Calculated values of formation energy, lattice parameter a, density and band gap are given for 8 crystals of space group P-6m2 that contain antimony. All calculations were carried out in the unnamed code at the r2SCAN+rVV10 level.

| crystal | formation energy (eV/atom) | a (Å) | density (g/cm³) | band gap (eV) |
|---|---|---|---|---|
| La2BeSb2S | -0.8479 | 4.509 | 4.542 | 0.4 |
| La2BeSb2Se | -0.8370 | 4.595 | 4.717 | 0.6 |
| La2BeSb2Te | -0.7804 | 4.747 | 4.747 | 0.8 |
| ScPbSbBr2 | -0.5828 | 4.616 | 4.068 | 0.9 |
| VSbSe4 | -0.3362 | 3.516 | 5.772 | 0.0 |
| InCu2Sb | -0.0469 | 4.120 | 8.209 | 0.0 |
| GaBSb2 | 0.8424 | 4.101 | 4.818 | 0.0 |
| B2SbN | 1.6024 | 3.328 | 4.184 | 0.0 |

In La2BeSb2S 0.4 eV, La2BeSb2Se 0.6 eV, La2BeSb2Te 0.8 eV, where one element is exchanged for successive members of the same group, the band gap grows from each compound to the next. A broad positive relation between lattice parameter a and band gap is observed: a larger lattice parameter a mostly goes with a larger band gap. This does not hold for La2BeSb2Te compared with ScPbSbBr2. With a larger lattice parameter a, 4.747 Å versus 4.616 Å, La2BeSb2Te nonetheless has a smaller band gap, 0.8 eV versus 0.9 eV. The mean band gap is 0.6 eV among the 3 crystals that contain lanthanum and 0.2 eV among those that do not.